# Net spin moment per atom outside the frozen 4f shells, lattice parameter a and formation energy of crystals of space group Im-3m that contain germanium

The table below gives the net spin moment per atom outside the frozen 4f shells, lattice parameter a and formation energy of 13 crystals of space group Im-3m that contain germanium. All values were obtained from PBE calculations carried out in VASP.

| crystal | net moment per atom, without frozen 4f (μB) | a (Å) | formation energy (eV/atom) |
|---|---|---|---|
| Er3Mn6Ge2 | 1.41 | 9.046 | -0.16 |
| Pr3Fe6Ge2 | 1.05 | 9.110 | -0.13 |
| Sm3Fe6Ge2 | 1.02 | 9.016 | -0.20 |
| Dy4Fe6RhGe6 | 0.44 | 8.207 | -0.48 |
| Tm4Fe7Ge6 | 0.38 | 8.143 | -0.41 |
| Tb3Co6Ge2 | 0.36 | 8.823 | -0.37 |
| Tm4Mn12Ge | 0.20 | 8.231 | 0.15 |
| Tb4Ga6NiGe6 | 0.00 | 8.677 | -0.47 |
| Sm4Ni7Ge6 | 0.00 | 8.313 | -0.59 |
| Er4Ni7Ge6 | 0.00 | 8.143 | -0.66 |
| Tb4Ni6IrGe6 | 0.00 | 8.212 | -0.68 |
| Ho3Ni6Ge2 | 0.00 | 8.819 | -0.60 |
| Tb4Ga6FeGe6 | 0.00 | 8.630 | -0.48 |

Crystals that contain nickel, of which there are 5, show a mean net spin moment per atom outside the frozen 4f shells of 0.00 μB, against 0.61 μB for the rest of the table. Broadly speaking, the net spin moment per atom outside the frozen 4f shells follows the formation energy: where one is higher, the other is usually larger.

The comparison of Tm4Mn12Ge with Sm3Fe6Ge2 runs counter to this trend. Although Tm4Mn12Ge has the higher formation energy of the two (0.15 eV/atom against -0.20 eV/atom), its net spin moment per atom outside the frozen 4f shells is smaller (0.20 μB against 1.02 μB). Tb3Co6Ge2 and Dy4Fe6RhGe6 likewise run against the trend, since Tb3Co6Ge2 has the higher formation energy (-0.37 eV/atom against -0.48 eV/atom) but a smaller net spin moment per atom outside the frozen 4f shells (0.36 μB against 0.44 μB).